Using VASP and the PBEsol method, we computed the change in volume per atom and maximum gap near the Fermi level for 11 point defects in crystals that contain zirconium, and the table gathers them in one place.

```
crystal     crystal structure                      defect  change in volume (%)  max. gap near the Fermi level (eV)
Zr2TiPb3O9                 Pm                     11.1% P                 7.774                                0.56
Zr4HfO10               I4/mmm                       25% Y                 3.407                                3.19
Zr3Si3N8                   R3                     12.5% S                 2.462                                1.42
Zr3SiO8                 P-43m  Hf-doped, cell of 48 atoms                 1.713                                3.96
Zr3Ni3Sb4               I-43d                    6.25% Sn                 0.088                                0.34
ZrCdO3                    R3c  Hf-doped, cell of 30 atoms                -0.367                                2.54
ZrO2                   Pca2_1  Hf-doped, cell of 24 atoms                -0.371                                3.86
Zr3Ge3N8                 R-3m                    16.7% Nb                -0.577                                1.17
ZrSn3S8                  R-3m                    8.33% Ga                -1.040                                0.57
BaZrO3       cubic perovskite  Ga-doped, cell of 40 atoms                -1.379                                3.28
ZrSn3O8                  Immm  Ti-doped, cell of 24 atoms                -1.893                                1.92
```

Knowing the maximum gap near the Fermi level of a crystal here tells us little about its change in volume per atom. The largest change in volume per atom belongs to Zr2TiPb3O9 with 11.1% P (7.774 %), while Ti-doped ZrSn3O8 has the smallest (-1.893 %).